Films with (001) faces: calculated maximum atomic spin moment and surface energy

Using PBE calculations run in GPAW, the maximum atomic spin moment and surface energy were determined for 9 films with (001) faces. The results are shown below.

```
crystal       crystal structure    film  max. spin moment of an atom (μB)  surface energy (J/m²)
Al2CoNi(001)               Cmcm   6.1 Å                              0.00                    1.7
V4GaS8(001)               F-43m   4.9 Å                              0.70                    0.3
Ni(001)                     fcc  10.5 Å                              0.79                    2.2
NiO(001)              rock salt  12.6 Å                              1.40                    0.7
CoCu2(001)               I4/mmm  22.5 Å                              1.67                    1.5
Fe2SiGe(001)               P2_1  13.8 Å                              2.12                    1.8
MnSi(001)                 P2_13   9.0 Å                              2.73                    2.1
Fe2Ni(001)               I4/mmm  11.1 Å                              2.79                    2.5
Fe(001)                     bcc  11.3 Å                              2.92                    2.6
```

Sorting the crystals by maximum atomic spin moment reveals a general tendency for the surface energy to be higher where the maximum atomic spin moment is larger. Comparing NiO(001) with Al2CoNi(001) shows a departure from the tendency: NiO(001) has the larger maximum atomic spin moment (1.40 μB versus 0.00 μB) but the lower surface energy (0.7 J/m² versus 1.7 J/m²).

At 2.6 J/m², the surface energy of Fe(001) is highest among these crystals, and at 0.3 J/m², that of V4GaS8(001) is lowest. Separating the table into the 3 crystals that contain iron and the rest gives mean values of the surface energy of 2.3 J/m² and 1.4 J/m² respectively.